**Notes on crystals of space group P1 that contain nitrogen: formation energy, lattice parameter a and lattice parameter b**

We look at 17 crystals of space group P1 that contain nitrogen in this table. The formation energy, lattice parameter a and lattice parameter b were calculated with MACE-MPA-0, using MACE.

| crystal | formation energy (eV/atom) | a (Å) | b (Å) |
|---|---|---|---|
| Si3GeN4O2 | -1.462 | 4.965 | 5.34 |
| Mg3ZnSi4N8 | -1.143 | 5.039 | 5.32 |
| Mg4Si2GeSnN8 | -0.862 | 5.173 | 5.59 |
| Si2GePbN4O2 | -0.873 | 5.189 | 5.59 |
| Al3Ga2InN6 | -0.888 | 5.232 | 5.58 |
| Zn4Si2GeSnN8 | -0.470 | 5.243 | 5.51 |
| Mg4SiGe2SnN8 | -0.723 | 5.248 | 5.65 |
| Ga5SbAs2N2 | -0.147 | 5.350 | 6.46 |
| Ti3GeN4O2 | -1.557 | 5.390 | 5.80 |
| Mg4SiGe3N8 | -0.716 | 5.549 | 5.55 |
| Sc2Al3InN6 | -1.234 | 5.737 | 5.77 |
| ZrHf2Si3N8 | -1.137 | 5.741 | 5.76 |
| ZrHf2Ge3N8 | -0.653 | 5.885 | 5.92 |
| ScAl6Ga4InN12 | -1.018 | 6.120 | 6.12 |
| AlGa6InN8 | -0.561 | 6.202 | 6.21 |
| ZrHf2Sn3N8 | -0.577 | 6.598 | 6.62 |
| In6Sb2As2PN | -0.084 | 7.424 | 7.43 |

The largest lattice parameter a belongs to In6Sb2As2PN (7.424 Å). The smallest lattice parameter a belongs to Si3GeN4O2 (4.965 Å). Compare the lattice parameter b with the lattice parameter a. On the whole, a larger lattice parameter b comes with a larger lattice parameter a. Take Ga5SbAs2N2 and ZrHf2Si3N8. The lattice parameter b of Ga5SbAs2N2 is larger, 6.46 Å against 5.76 Å. But its lattice parameter a is smaller, 5.350 Å against 5.741 Å. The mean lattice parameter a is 5.268 Å for the 8 crystals that contain silicon. It is 5.993 Å for all the others. In the series ZrHf2Si3N8 5.741 Å, ZrHf2Ge3N8 5.885 Å, ZrHf2Sn3N8 6.598 Å, one element moves down its group. The lattice parameter a goes up every time.

Some of these crystals exist only on paper. Calculations of this kind cannot show which of them can be made.